Tabulated layer spacing and energy above the bulk for sheets that contain boron

Each of the 6 sheets that contain boron in the table has been treated with LDA in CP2K, and the layer spacing and energy above the bulk given there are the results of these calculations.

```
crystal	form	layer spacing (Å)	energy above the bulk (J/m²)
BN	2 layers	3.26	0.2
NiBBiN	2 layers	7.79	0.5
B4PN3	5 layers	3.86	0.2
BAs	3 layers	3.66	0.2
GaB3AsN3	2 layers	6.65	0.3
B2TeC	2 layers	6.25	0.6
```

Within this set, NiBBiN shows the largest layer spacing and BN the smallest. Crystals with a higher energy above the bulk tend to have a larger layer spacing as well. The tendency is not without exceptions. Thus B2TeC has a higher energy above the bulk than NiBBiN (0.6 J/m² against 0.5 J/m²), yet its layer spacing is smaller: 6.25 Å compared with 7.79 Å.